**Work function, mean nearest-neighbour distance and density of states near the Fermi level of films with (110) faces that contain lithium**

For 9 films with (110) faces that contain lithium, I computed the work function, mean nearest-neighbour distance and density of states near the Fermi level with VASP at the PBEsol level, and the results are collected in the following table.

| crystal | crystal structure | film | work function (eV) | mean nearest-neighbour distance (Å) | DOS within 0.2 eV of the Fermi level (states/eV per atom) |
|---|---|---|---|---|---|
| LiGaPd2(110) | Heusler | 10.5 Å | 4.27 | 2.54 | 0.35 |
| Li(110) | – | 11 Å, Li at the surface | 2.98 | 3.02 | 0.53 |
| LiPb(110) | – | 10 Å, Pb at the surface | 4.15 | 2.98 | 0.47 |
| Li2GaIr(110) | F-43m | 4.2 Å | 3.47 | 2.50 | 0.40 |
| LiAuPt2(110) | – | 8 Å, Li at the surface | 4.30 | 2.67 | 0.53 |
| NaLiO4(110) | P2/m | 5.1 Å | 4.80 | 1.62 | 1.00 |
| LiMgPtSn(110) | F-43m | 4.5 Å | 3.96 | 2.68 | 0.46 |
| LiPd(110) | CsCl type | 8.3 Å | 3.93 | 2.53 | 0.38 |
| LiNi2Ag(110) | – | 8 Å, Li at the surface | 3.42 | 2.48 | 1.29 |

NaLiO4(110) has the largest work function in the table, at 4.80 eV, while Li(110) has the smallest, at 2.98 eV. No clear trend links the mean nearest-neighbour distances in the table to the work functions. With a mean nearest-neighbour distance of 3.02 Å, Li(110) is close to LiPb(110) at 2.98 Å. Their work functions, 2.98 eV and 4.15 eV, are clearly different.